Calculated ionisation energy, electron affinity and band gap of films with (11-20) faces that contain tin

Take 11 films with (11-20) faces that contain tin. Their ionisation energy, electron affinity and band gap, as listed below, were obtained from LDA calculations in CP2K. One point on the geometry. The structures come from an earlier relaxation with PBE.

\begin{tabular}{lrrrrr}
\hline
crystal & crystal structure & film & ionisation energy (eV) & electron affinity (eV) & band gap (eV) \\
\hline
CdSnTe3(11-20) & R3m & 4.4 Å & 5.25 & 4.2 & 1.022 \\
MgSnN2(11-20) & P-6m2 & 3.7 Å & 5.15 & 4.9 & 0.285 \\
Si3SnC4(11-20) & P3m1 & 8.1 Å & 5.09 & 4.9 & 0.195 \\
Si3GeSn2(11-20) & P3m1 & 4.2 Å, H-capped & 5.02 & 3.1 & 1.961 \\
Si3Ge2Sn(11-20) & P3m1 & 4.1 Å, H-capped & 4.98 & 2.9 & 2.064 \\
Sn2TeSe(11-20) & R-3m & 8.8 Å & 4.90 & 4.2 & 0.660 \\
Si2Ge3Sn(11-20) & P3m1 & 4.1 Å, H-capped & 4.89 & 3.0 & 1.913 \\
SnPb4Se5(11-20) & R-3m & 8.7 Å & 4.87 & 4.0 & 0.841 \\
SiSn(11-20) & P3m1 & 6.4 Å, H-capped & 4.81 & 3.6 & 1.257 \\
SiGe2Sn(11-20) & R3m & 8.4 Å, H-capped & 4.44 & 3.5 & 0.950 \\
Ge2Sn(11-20) & P-3m1 & 8.6 Å, H-capped & 4.37 & 3.7 & 0.696 \\
\hline
\end{tabular}

The electron affinity and the band gap tend to go opposite ways. A larger electron affinity usually comes with a smaller band gap. There can be exceptions. CdSnTe3(11-20) and Ge2Sn(11-20) break the pattern. The electron affinity of CdSnTe3(11-20) is larger: 4.2 eV against 3.7 eV. But its band gap is larger: 1.022 eV against 0.696 eV. Si3Ge2Sn(11-20) has the largest band gap here, 2.064 eV. Si3SnC4(11-20) has the smallest, 0.195 eV.